The table below lists the basal-plane phonon-limited resistivity at 300 K, mean nearest-neighbour distance and electron–phonon coupling constant of 7 crystals of two elements, as calculated with r2SCAN in the unnamed code. Mean atomic masses were derived from the formulas and are not outputs of the calculations.

| crystal | basal-plane phonon-limited resistivity at 300 K (μΩ cm) | mean nearest-neighbour distance (Å) | electron–phonon coupling λ | mean atomic mass (u) |
|---|---|---|---|---|
| TaPt (P4/nmm) | 11.68 | 2.69 | 0.367 | 188 |
| Zr2Si (P-62m) | 91.28 | 2.79 | 0.270 | 70 |
| CuPd (R-3m) | 2.91 | 2.63 | 0.126 | 85 |
| AgPd (R-3m) | 3.45 | 2.82 | 0.144 | 107 |
| Y3O (P6_322) | 175.39 | 2.45 | 0.672 | 71 |
| TaAu (P4/mmm) | 10.74 | 2.89 | 0.447 | 189 |
| TiN (P6_3/mmc) | 24.49 | 2.02 | 0.725 | 31 |

When the crystals are compared in pairs, the one with the higher basal-plane phonon-limited resistivity at 300 K usually also has the larger electron–phonon coupling constant. A counterexample is Zr2Si, whose basal-plane phonon-limited resistivity at 300 K (91.28 μΩ cm) is higher than that of TaAu (10.74 μΩ cm) but whose electron–phonon coupling constant (0.270) is smaller than the value for TaAu (0.447). The electron–phonon coupling constants range from 0.126 for CuPd to 0.725 for TiN.